The values of mean nearest-neighbour distance and formation energy below were calculated, not measured. They cover 11 crystals of space group P2_1/c that contain platinum and were obtained with PBEsol in VASP 6.6.1.

| crystal | mean nearest-neighbour distance (Å) | formation energy (eV/atom) |
|---|---|---|
| Al9Pt2 | 2.553 | -0.484 |
| PdPtAs4 | 2.453 | -0.455 |
| HgPtO2 | 2.031 | -0.420 |
| NiPtAs4 | 2.392 | -0.405 |
| Pt5S4 | 2.342 | -0.382 |
| PtI2 | 2.595 | -0.348 |
| Pt5Se4 | 2.436 | -0.322 |
| PdPtTe4 | 2.705 | -0.312 |
| PdPtSe2S2 | 2.284 | -0.294 |
| PtSeS | 2.291 | -0.293 |
| Pt5Te4 | 2.565 | -0.289 |

In these data, the mean nearest-neighbour distance does not follow the formation energy in any clear way.